Calculated maximum atomic spin moment and work function of films that contain cobalt

For 18 films that contain cobalt, we calculated maximum atomic spin moment and work function with PBEsol in VASP. The results are in the table.

```
crystal        crystal structure    film  max. spin moment of an atom (μB)  work function (eV)
KMnCoAs2(100)              I-4m2   5.7 Å                              3.13               3.341
MgCo2(10-10)            P6_3/mmc   8.2 Å                              1.60               3.813
Fe2CoO3(001)              I4/mmm  12.6 Å                              3.64               4.043
CoSn2(101)                I4/mcm   4.1 Å                              0.51               4.476
CoRh(11-20)                 R-3m   7.8 Å                              1.90               4.489
Al2CoAg(110)                P4mm   9.0 Å                              0.49               4.562
Fe5CoNi4(110)               P2/m   4.3 Å                              2.88               4.609
MnFeCo2(110)                P4mm   5.1 Å                              3.56               4.660
CoAg(110)                 P4/nmm   3.9 Å                              1.85               4.693
VAlCo2(110)              Heusler   6.0 Å                              0.20               4.754
CoNi(10-10)                 R-3m   4.9 Å                              1.86               4.756
AlCoRu(001)                 Cmcm  10.6 Å                              1.56               4.835
Mn2Co(001)                  Fmmm  18.0 Å                              1.92               4.964
CoCu2(100)                  C2/m   6.1 Å                              1.55               5.041
FeCo3(001)                  C2/c   4.0 Å                              2.68               5.061
CoNiPd2(110)                Pmm2   4.3 Å                              2.00               5.139
CoNiPtRu(110)               P4mm   3.7 Å                              1.56               5.218
TiCoO3(0001)                 R-3   4.6 Å                              2.40               5.457
```

TiCoO3(0001) has the largest work function, at 5.457 eV. KMnCoAs2(100) has the smallest work function, at 3.341 eV. Sorted by maximum atomic spin moment, the crystals show no clear pattern in work function.